Computed density and mean nearest-neighbour distance for crystals that contain tin

The table lists the calculated density and mean nearest-neighbour distance of 7 crystals that contain tin, obtained with PBE in GPAW. Unlike the other columns, the mean atomic mass follows directly from the formula.

```json
[
  {"crystal": "CsSnI2Cl", "structure": "P4/mmm", "mean atomic mass (u)": 108.17, "density (g/cm³)": 4.0, "mean nearest-neighbour distance (Å)": 3.2267},
  {"crystal": "SnPbTeSe", "structure": "R3m", "mean atomic mass (u)": 133.12, "density (g/cm³)": 7.0, "mean nearest-neighbour distance (Å)": 3.0901},
  {"crystal": "Ge3Sn2Te5", "structure": "Cm", "mean atomic mass (u)": 109.33, "density (g/cm³)": 6.0, "mean nearest-neighbour distance (Å)": 2.9206},
  {"crystal": "HfSnS4", "structure": "I-4m2", "mean atomic mass (u)": 70.91, "density (g/cm³)": 4.5, "mean nearest-neighbour distance (Å)": 2.5403},
  {"crystal": "Si7Sn5", "structure": "P3m1", "mean atomic mass (u)": 65.85, "density (g/cm³)": 4.1, "mean nearest-neighbour distance (Å)": 2.5063},
  {"crystal": "ZrSnPb2O6", "structure": "Pmm2", "mean atomic mass (u)": 72.03, "density (g/cm³)": 8.2, "mean nearest-neighbour distance (Å)": 2.1413},
  {"crystal": "HfSi2SnO8", "structure": "Cmmm", "mean atomic mass (u)": 40.11, "density (g/cm³)": 6.4, "mean nearest-neighbour distance (Å)": 1.8629}
]
```

As a tendency, a larger mean nearest-neighbour distance is found together with a higher mean atomic mass. Compared with CsSnI2Cl, SnPbTeSe has the higher mean atomic mass (133.12 u against 108.17 u), yet its mean nearest-neighbour distance is smaller, at 3.0901 Å against 3.2267 Å. Of all entries, CsSnI2Cl has the largest mean nearest-neighbour distance and HfSi2SnO8 the smallest mean nearest-neighbour distance, with 3.2267 Å and 1.8629 Å.

Calculations of this kind do not establish that each of these crystals can be prepared, and some are purely hypothetical.